Listed here are 7 films with (11-20) faces that contain carbon together with their surface energy and mean nearest-neighbour distance, each obtained from a PET-OMAD-S calculation in UPET 0.3.1.

```
crystal           crystal structure   film  surface energy (J/m²)  mean nearest-neighbour distance (Å)
ZnAl3C3(11-20)                  R3m  6.8 Å                    1.9                                1.956
ZrTiC(11-20)                    R3m  4.8 Å                    2.5                                2.081
Zr2Ti2C3N(11-20)               R-3m  4.7 Å                    3.5                                2.141
TiNbCN(11-20)                  P3m1  7.4 Å                    2.5                                2.064
MgBC(11-20)                   P-6m2  4.3 Å                    1.7                                1.830
VGaC2(11-20)                 P6_3mc  5.0 Å                    2.0                                1.864
HfSiC2(11-20)                  P3m1  8.4 Å                    1.4                                1.915
```

Where the surface energy is higher, the mean nearest-neighbour distance is mostly larger as well. Not every pair follows the pattern. For MgBC(11-20) and HfSiC2(11-20), the surface energies are 1.7 J/m² and 1.4 J/m², so MgBC(11-20) has the higher surface energy, yet the mean nearest-neighbour distances are 1.830 Å and 1.915 Å, and the mean nearest-neighbour distance of MgBC(11-20) is the smaller one. The mean nearest-neighbour distance ranges from 1.830 Å for MgBC(11-20) to 2.141 Å for Zr2Ti2C3N(11-20).